Calculated with LDA in GPAW, the maximum atomic spin moments of 9 crystals that contain cobalt are collected in the table below. The crystal structures had been relaxed with PBEsol before these calculations. Mean atomic mass in the table comes from the chemical formula, not from the calculations.

```
crystal      structure  mean atomic mass (u)  max. spin moment of an atom (μB)
FeCoSn2         P6/mmm                 88.05                               1.6
FeCo2Pd         P2_1/m                 70.03                               2.5
Zr3Co3SiGe2      P-62m                 69.31                               0.0
Co3PtSnS2         R-3m                 79.24                               0.7
TiCrCoNiSb2        R3m                 76.83                               2.6
ScCo5           P6/mmm                 56.60                               1.3
Co6Ir              R-3                 77.97                               1.4
Co5Pt3SiGe3       P3m1                 93.82                               0.5
Co3Ge2           P-6m2                 64.41                               0.6
```

Maximum atomic spin moment ranges from 0.0 μB for Zr3Co3SiGe2 up to 2.6 μB for TiCrCoNiSb2. There is no evident trend linking mean atomic mass to maximum atomic spin moment in the data below. Averaged over the 3 crystals that contain germanium, the maximum atomic spin moment is 0.4 μB, against 1.7 μB for the rest.

These results say nothing about whether each crystal can be made. Several of the candidates exist only on paper.